### Table of distance to the site's neighbours, substitution energy and change in volume per atom for indium-doped crystals that contain sulfur

The table below lists the distance to the site's neighbours, substitution energy and change in volume per atom of 16 indium-doped crystals that contain sulfur, as calculated with MACE-MPA-0 in MACE.

```
crystal     crystal structure                                                                defect  mean distance to neighbours (Å)  substitution energy (eV)  change in volume (%)
Zn2CdSeS2                P3m1                                            In-doped, cell of 24 atoms                           2.5863                     0.755                  2.15
Cu2ZnSnS4              Pmn2_1                                            In-doped, cell of 32 atoms                           2.5198                     0.515                  1.71
MgZn5Se3S3               P3m1                                            In-doped, cell of 36 atoms                           2.5854                     0.817                  1.20
MgZn2S3                   R3m                                            In-doped, cell of 48 atoms                           2.5021                     0.607                  0.60
Cd6Se5S                    R3                                            In-doped, cell of 24 atoms                           2.6592                     0.575                  0.48
MgS                    P6_3mc                                            In-doped, cell of 32 atoms                           2.5353                     2.132                  0.23
Al2HgS4                spinel                                            In-doped, cell of 28 atoms                           2.4906                    -0.708                  0.21
Al2CdS4                spinel                                            In-doped, cell of 28 atoms                           2.4890                     0.433                  0.07
CdS                       R3m  In-doped, −0.75% biaxial strain in the (111) plane, cell of 32 atoms                           2.5049                     0.335                  0.02
Cd2TeS                   P3m1    In-doped, +3% biaxial strain in the (0001) plane, cell of 36 atoms                           2.6713                     0.472                  0.01
ZnCd3Se2S2                 Pm                                            In-doped, cell of 32 atoms                           2.5839                     0.511                  0.01
Sn4TeS7                   R3m                                            In-doped, cell of 24 atoms                           2.6642                    -0.130                 -0.09
GeSnTeS                   R3m                                            In-doped, cell of 28 atoms                           2.8524                     0.036                 -0.28
ZnCdSeS                  P3m1                                            In-doped, cell of 32 atoms                           2.5919                     0.246                 -0.47
BaSn3S4                    Pm                                            In-doped, cell of 32 atoms                           2.6697                     0.347                 -0.55
SnPb3S4                P4/mmm                                            In-doped, cell of 32 atoms                           2.9354                     0.157                 -0.55
```

A tendency can be seen in the table: a higher substitution energy mostly comes with a larger change in volume per atom. Compare In-doped BaSn3S4 with In-doped Al2HgS4. The substitution energy is higher for In-doped BaSn3S4 (0.347 eV, against -0.708 eV), while the change in volume per atom of In-doped BaSn3S4 is smaller (-0.55 %, against 0.21 %). Comparing In-doped MgS with In-doped Cu2ZnSnS4 yields one more exception: the substitution energy is higher for In-doped MgS (2.132 eV) than for In-doped Cu2ZnSnS4 (0.515 eV), but the change in volume per atom of In-doped MgS (0.23 %) is smaller than that of In-doped Cu2ZnSnS4 (1.71 %). In-doped Cu2ZnSnS4 and In-doped ZnCd3Se2S2 have nearly the same substitution energy (0.515 eV and 0.511 eV) but clearly different changes in volume per atom: 1.71 % and 0.01 %. All defects considered are neutral. Their energies are given for atoms exchanged with the pure elements.